Here are the electron affinity and minimum direct gap of 9 films with (100) faces that contain selenium. None of these values is taken from experiment: each comes from my own HSE03 calculation in VASP. I did not relax the structures again, as this had been done beforehand with PBEsol.

```
crystal          crystal structure    film  electron affinity (eV)  minimum direct gap (eV)
GaCu2BSe4(100)                 I-4  10.8 Å                    4.99                    0.876
GaInSe2(100)                Pmn2_1   9.9 Å                    4.49                    1.463
Hg3Te2Se(100)                I-4m2   9.1 Å                    4.32                    0.981
MgHg2SeS2(100)               I-4m2   6.3 Å                    4.13                    1.712
Te2Se(100)                      C2  14.4 Å                    4.11                    0.809
Ag2Se(100)              P2_12_12_1   9.0 Å                    4.07                    1.897
Zn3CdHgSe5(100)               Imm2   6.2 Å                    3.80                    1.947
Zn5TeSe2S2(100)               Imm2   8.0 Å                    3.32                    2.305
LaCuSeO(100)                P4/nmm   8.0 Å                    1.86                    2.273
```

In this table Zn5TeSe2S2(100) has the largest minimum direct gap, 2.305 eV, and Te2Se(100) the smallest, 0.809 eV. In most cases, the crystal with the larger minimum direct gap has the smaller electron affinity. I note an exception in GaInSe2(100) and Te2Se(100): GaInSe2(100) has the larger minimum direct gap (1.463 eV, against 0.809 eV for Te2Se(100)), while its electron affinity of 4.49 eV is larger than the 4.11 eV of Te2Se(100). Although Zn5TeSe2S2(100) and LaCuSeO(100) have nearly equal minimum direct gaps, 2.305 eV and 2.273 eV, their electron affinities of 3.32 eV and 1.86 eV are clearly different.